Calculated values of gap between filled and empty levels, maximum atomic spin moment and defect formation energy are given for 9 point defects in crystals that contain silicon. The calculations used PBE in VASP.

\begin{tabular}{lrrrrr}
\hline
crystal & crystal structure & defect & gap between filled and empty levels (eV) & max. spin moment of an atom (μB) & defect formation energy (eV) \\
\hline
SiO2 & C2 & Si vacancy (site 3 of 4), cell of 23 atoms & 0.382 & 0.6 & 14.03 \\
Mg4SiSnO8 & P2/m & Mg vacancy (5-fold site), cell of 27 atoms & 0.026 & 0.4 & 7.30 \\
ZnSiO3 & Imm2 & Zn vacancy, cell of 29 atoms & 0.000 & 0.3 & 4.30 \\
Hf2SiSnO8 & I-4m2 & Si vacancy, cell of 47 atoms & 0.363 & 0.6 & 13.40 \\
Mg2SiGeN4 & Pc & N vacancy (site 4 of 4), cell of 31 atoms & 0.319 & 0.1 & 3.89 \\
TiSiO4 & P2 & Ti vacancy (site 2 of 2), cell of 35 atoms & 0.109 & 0.8 & 16.58 \\
K6Si2O7 & P2\_1/c & K vacancy (site 1 of 3), cell of 29 atoms & 0.000 & 0.1 & 3.18 \\
FeSi & P2\_13 & Li interstitial, cell of 33 atoms & 0.000 & 0.2 & 3.75 \\
Si3Ge3N8 & R3 & N vacancy (next to 3 Si), cell of 27 atoms & 0.000 & 0.1 & 5.08 \\
\hline
\end{tabular}

Values of defect formation energy range from 3.18 eV for the K vacancy in K6Si2O7 to 16.58 eV for the Ti vacancy in TiSiO4. As a tendency, a larger maximum atomic spin moment goes with a higher defect formation energy. For the Li interstitial in FeSi and the N vacancy in Si3Ge3N8 the order is different: the Li interstitial in FeSi has the larger maximum atomic spin moment (0.2 μB versus 0.1 μB), while its defect formation energy (3.75 eV) is lower than that of the N vacancy in Si3Ge3N8 (5.08 eV).

Only neutral defects are considered, with atoms exchanged with the pure elements.